### Computed volume per atom and band gap across crystals of three elements

Below are 8 crystals of three elements with their volume per atom and band gap. Each value was computed in VASP at the revPBE+U level.

```
crystal,structure,volume per atom (Å³),band gap (eV)
DyRh3C,Pm-3m,14.755,0.000
Mg3ZnO4,Cmmm,9.710,3.674
Mg3ZnO4,R-3m,9.712,3.648
YRh3C,Pm-3m,14.716,0.000
ErRh3C,Pm-3m,14.629,0.000
Mg3ZnO4,Pm-3m,9.709,3.045
Mg3ZnO4,P4/mmm,9.714,3.349
Zn2TeS,P3m1,24.727,0.571
```

Of all entries, Zn2TeS shows the largest volume per atom, 24.727 Å³. At the other end is Mg3ZnO4 (Pm-3m), with 9.709 Å³. In most cases, where the volume per atom is larger, the band gap is smaller. Mg3ZnO4 (R-3m) goes against this. Its volume per atom is larger than that of Mg3ZnO4 (Pm-3m) (9.712 Å³ against 9.709 Å³). Yet its band gap is larger (3.648 eV against 3.045 eV). Mean volume per atom: 9.711 Å³ for the 4 crystals that contain oxygen, 17.207 Å³ for the others.